For this report I calculated the elastic constant C44, formation energy, mean nearest-neighbour distance and elastic constant C13 of 12 crystals of space group P4/mmm with PBE, using VASP 6.6.1, and the results are collected in the table.

| crystal | C44 (GPa) | formation energy (eV/atom) | mean nearest-neighbour distance (Å) | C13 (GPa) |
|---|---|---|---|---|
| SnPbTeS | 16 | -0.3062 | 3.111 | 8.8 |
| YPbPTe | 19 | -0.7481 | 3.060 | 13.8 |
| Li2PbAsN | 19 | -0.0382 | 2.312 | 28.3 |
| Mg2CdAsCl3 | 26 | -1.1233 | 2.665 | 30.4 |
| TaNbB2 | 125 | -0.6407 | 2.302 | 87.9 |
| LaYGa2O6 | 94 | -2.5224 | 2.088 | 111.4 |
| Sc3GaN4 | 153 | -1.3951 | 2.193 | 123.5 |
| NbCu | 101 | 0.0837 | 2.760 | 128.5 |
| ZnNi | 104 | -0.2509 | 2.526 | 134.1 |
| TaRuC2 | 76 | 0.1418 | 2.199 | 147.2 |
| CuMo | 115 | 0.2387 | 2.592 | 152.0 |
| TaCo2Ru | 171 | -0.2099 | 2.635 | 185.0 |

In general I found that a higher elastic constant C44 goes together with a higher elastic constant C13, but not in every case. For TaNbB2 and TaRuC2, the relation is reversed. The elastic constant C44 of TaNbB2 is higher (125 GPa against 76 GPa), but its elastic constant C13 is lower (87.9 GPa against 147.2 GPa). I found the highest elastic constant C13 for TaCo2Ru, at 185.0 GPa, while the lowest belongs to SnPbTeS, at 8.8 GPa. The 3 crystals that contain lead have a mean elastic constant C13 of 17.0 GPa, while the others have a mean of 122.2 GPa.

Whether all of these crystals can be made is not something calculations of this kind can show, and some are known only on paper.